### Band gaps for crystals of two elements

The band gaps given here for 10 crystals of two elements come from TASK calculations in VASP 6.6.1. Geometries come from a prior relaxation with r2SCAN+D3(BJ). The formula, not the calculation, gives the mean atomic mass.

| crystal | structure | band gap (eV) | mean atomic mass (u) |
|---|---|---|---|
| AsP5 | Cm | 0.5 | 38.30 |
| SbP5 | Cm | 0.7 | 46.10 |
| BiP5 | Cm | 0.5 | 60.64 |
| SnO | Pmn2_1 | 2.4 | 67.35 |
| HfO2 | CdI2 type | 6.1 | 70.16 |
| HfS2 | Pa-3 | 1.2 | 80.87 |
| TaS2 | P6_3/mmc | 0.0 | 81.69 |
| GaTe | P6_3/mmc | 1.1 | 98.66 |
| HfSe2 | CdI2 type | 1.4 | 112.14 |
| Hf3Te2 | I4/mmm | 0.0 | 158.13 |

The band gap does not follow the group in one direction (AsP5 0.5 eV, SbP5 0.7 eV, BiP5 0.5 eV). The mean atomic mass and the band gap show no clear relation in this table.